# Crystals that contain gold, formation energy, c-axis product of resistivity and mean free path and c-axis Drude plasma energy from calculation

For 11 crystals that contain gold, the formation energy, c-axis product of resistivity and mean free path and c-axis Drude plasma energy given below were calculated with r2SCAN using the unnamed plane-wave code.

| crystal | structure | formation energy (eV/atom) | c-axis product of resistivity and mean free path (×10⁻¹⁶ Ω m²) | c-axis Drude plasma energy (eV) |
|---|---|---|---|---|
| Cu2AgAu | I4/mmm | 0.01 | 8.24 | 8.6 |
| In2Au2Sn | P-3m1 | −0.16 | 10.61 | 7.6 |
| In4NiAu | P4/mmm | −0.25 | 12.08 | 6.7 |
| Au3Pt | P-6m2 | 0.02 | 12.78 | 6.6 |
| AuPd2Sn | P-6m2 | −0.21 | 14.26 | 5.7 |
| AgAuPd2Sn | P3m1 | −0.20 | 14.37 | 5.3 |
| AuPd2SnSb | P3m1 | −0.29 | 14.74 | 5.1 |
| GaAuPd2Sn | P3m1 | −0.32 | 17.93 | 4.6 |
| AgAuPdSn2 | P3m1 | −0.11 | 21.77 | 4.4 |
| HfAu2 | I4/mmm | −0.60 | 29.29 | 2.8 |
| YAuSn | P6_3mc | −0.93 | 157.31 | 1.1 |

Formation energy and c-axis product of resistivity and mean free path tend to move in opposite directions, a higher formation energy mostly going with a smaller c-axis product of resistivity and mean free path. AgAuPdSn2 departs from this: its formation energy is higher than that of In4NiAu (−0.11 eV/atom against −0.25 eV/atom), yet its c-axis product of resistivity and mean free path is larger (21.77 ×10⁻¹⁶ Ω m² against 12.08 ×10⁻¹⁶ Ω m²). For the 3 crystals that contain silver, the mean formation energy is −0.10 eV/atom, against −0.34 eV/atom for the others. YAuSn has the lowest formation energy (−0.93 eV/atom), and Au3Pt the highest (0.02 eV/atom).

The calculations do not establish whether all of these crystals can be made, and some of them exist only on paper.